### Crystals with the half-Heusler structure: minimum direct gaps

VASP was used to calculate the minimum direct gaps of 7 crystals with the half-Heusler structure with PBE0, and the results were entered in the table. The crystal structures had been relaxed beforehand with PBE. The mean atomic mass listed for each crystal followed from its formula and was not computed.

| crystal | mean atomic mass (u) | minimum direct gap (eV) |
|---|---|---|
| NbFeSb | 90.2 | 2.76 |
| TiPtSi | 90.3 | 3.34 |
| TiPtGe | 105.2 | 3.22 |
| TaFeSb | 119.5 | 3.20 |
| TiPtSn | 120.6 | 2.83 |
| ZrPtSn | 135.0 | 2.84 |
| HfPtSn | 164.1 | 3.14 |

Between the mean atomic mass and the minimum direct gap, the table revealed no consistent tendency. In the series TiPtSi 3.34 eV, TiPtGe 3.22 eV, TiPtSn 2.83 eV, each replacement by the next element down the same group lowered the minimum direct gap.